Here I collect 10 point defects in crystals that contain silicon together with their outward shift of the neighbours and density of states near the Fermi level. All values come from my own PBEsol calculations in VASP 6.6.1.

| crystal | crystal structure | defect | mean outward shift of neighbours (Å) | DOS within 0.4 eV of the Fermi level (states/eV per atom) |
|---|---|---|---|---|
| Hf2MoSiC4 | P3m1 | Si vacancy, cell of 31 atoms | 0.7 | 0.4 |
| Si4GeC3 | P-4m2 | Si vacancy (next to 4 C), cell of 31 atoms | 0.2 | 0.2 |
| TaSiC2 | R3m | Ta-on-Si antisite, cell of 28 atoms | 0.1 | 0.3 |
| Ta2Si | I4/mcm | Ta vacancy, cell of 23 atoms | 0.0 | 0.6 |
| YIr2Si2 | P4/nmm | Ir-on-Y antisite, cell of 30 atoms | 0.0 | 0.5 |
| WMoSi4 | Cmme | W vacancy, cell of 35 atoms | 0.0 | 0.1 |
| NiPdSi4 | R-3m | Ni vacancy, cell of 23 atoms | -0.1 | 0.3 |
| Ti2TaNbSi8 | Cm | Si vacancy (site 2 of 6), cell of 23 atoms | -0.1 | 0.3 |
| Ti2SiGe | P-6m2 | Si vacancy, cell of 35 atoms | -0.2 | 0.7 |
| Si4Ge2SnC3 | P3m1 | C-on-Ge antisite (site 1 of 2), cell of 30 atoms | -0.3 | 0.1 |

In this set, the outward shift of the neighbours and the density of states near the Fermi level appear to vary independently of each other.